Volume per atom, formation energy and maximum atomic spin moment across crystals that contain gadolinium

Calculated volume per atom, formation energy and maximum atomic spin moment for 7 crystals that contain gadolinium follow. Method: PBE+U, program: VASP. The mean atomic mass column comes from the chemical formula, not from the calculations.

| crystal | volume per atom (Å³) | formation energy (eV/atom) | mean atomic mass (u) | max. spin moment of an atom (μB) |
|---|---|---|---|---|
| Gd2Ti2Se2O5 (I4/mmm) | 16.3 | -3.200 | 59 | 6.86 |
| Sr2GdAu8Sn3 (Pnnm) | 23.6 | -0.536 | 162 | 6.92 |
| Na2LiGdGa8 (P6/mmm) | 21.0 | -0.274 | 64 | 6.93 |
| GdZn12Be (Fm-3c) | 15.4 | -0.152 | 68 | 6.95 |
| GdPbBi (I4_1/amd) | 30.2 | -0.459 | 191 | 6.96 |
| Gd2Mn3Fe12Cu2 (R-3m) | 13.3 | 0.054 | 67 | 7.00 |
| GdTiFe11 (Imm2) | 13.1 | -0.068 | 63 | 7.08 |

At the top of the maximum atomic spin moment range is GdTiFe11 with 7.08 μB. At the bottom is Gd2Ti2Se2O5 with 6.86 μB. As a rule, the maximum atomic spin moment is larger in crystals whose formation energy is higher. Na2LiGdGa8 and GdPbBi go against this tendency. Na2LiGdGa8 has the higher formation energy (-0.274 eV/atom against -0.459 eV/atom), yet its maximum atomic spin moment is smaller: 6.93 μB against 6.96 μB. Calculations like these say nothing about synthesis. Some of the crystals listed exist only on paper.